# Computed mean nearest-neighbour distance and in-plane Young's modulus for single layers that contain selenium

The data set covers 10 single layers that contain selenium. For each of them it gives the mean nearest-neighbour distance and in-plane Young's modulus, calculated with MACE-MPA-0+D3(BJ) using MACE.

```
crystal    mean nearest-neighbour distance (Å)  in-plane Young's modulus (N/m)
SbAsTeSe2                               2.7781                            37.8
InSbTeSe2                               2.8245                            39.2
BiSbTeSe2                               2.9059                            44.2
Bi2Se3                                  2.9048                            47.3
InSe                                    2.6674                            50.4
GaInSe2                                 2.5333                            57.1
ScSbTeSe2                               2.8089                            57.8
GaSe                                    2.4638                            67.2
WSe2                                    2.5428                           120.4
WMoSe4                                  2.5320                           123.9
```

Of all entries, WMoSe4 has the highest in-plane Young's modulus (123.9 N/m) and SbAsTeSe2 the lowest (37.8 N/m). Across the table, a lower in-plane Young's modulus is mostly found in crystals whose mean nearest-neighbour distance is larger. For Bi2Se3 and SbAsTeSe2 the tendency is reversed: mean nearest-neighbour distance 2.9048 Å against 2.7781 Å, in-plane Young's modulus 47.3 N/m against 37.8 N/m, so Bi2Se3 has the larger mean nearest-neighbour distance but the higher in-plane Young's modulus. Likewise, ScSbTeSe2 has a larger mean nearest-neighbour distance than InSe (2.8089 Å and 2.6674 Å, respectively), while its in-plane Young's modulus is higher than that of InSe (57.8 N/m against 50.4 N/m). The 4 crystals that contain tellurium have a mean in-plane Young's modulus of 44.8 N/m. For the others, the mean is 77.7 N/m.